Each row of the table belongs to one of 8 films with (110) faces and shows its ionisation energy and minimum direct gap, as VASP 6.6.1 calculates them with PBE.

<table>
<tr><th>crystal</th><th>crystal structure</th><th>film</th><th>ionisation energy (eV)</th><th>minimum direct gap (eV)</th></tr>
<tr><td>SrCa2Cl2F4(110)</td><td>–</td><td>10 Å, Cl at the surface</td><td>8.52</td><td>5.5</td></tr>
<tr><td>TlI(110)</td><td>rock salt</td><td>15.1 Å</td><td>5.40</td><td>2.4</td></tr>
<tr><td>GeSn(110)</td><td>zinc blende</td><td>4.4 Å, H-capped</td><td>4.94</td><td>1.7</td></tr>
<tr><td>AgInTe2(110)</td><td>I-42d</td><td>4.6 Å</td><td>5.41</td><td>1.5</td></tr>
<tr><td>LaH3(110)</td><td>Fm-3m</td><td>5.9 Å</td><td>2.66</td><td>1.1</td></tr>
<tr><td>Si(110)</td><td>diamond</td><td>17.4 Å, H-capped</td><td>4.66</td><td>0.9</td></tr>
<tr><td>MgSe(110)</td><td>rock salt</td><td>9.7 Å</td><td>4.82</td><td>0.7</td></tr>
<tr><td>TlAs(110)</td><td>–</td><td>9 Å, As at the surface</td><td>4.68</td><td>0.3</td></tr>
</table>

The ionisation energy and the minimum direct gap tend to rise together: a higher ionisation energy usually comes with a larger minimum direct gap. The tendency does not hold for MgSe(110) and LaH3(110). Although MgSe(110) has a higher ionisation energy (4.82 eV against 2.66 eV), its minimum direct gap is smaller than that of LaH3(110) (0.7 eV against 1.1 eV). The smallest minimum direct gap belongs to TlAs(110) (0.3 eV), the largest minimum direct gap to SrCa2Cl2F4(110) (5.5 eV).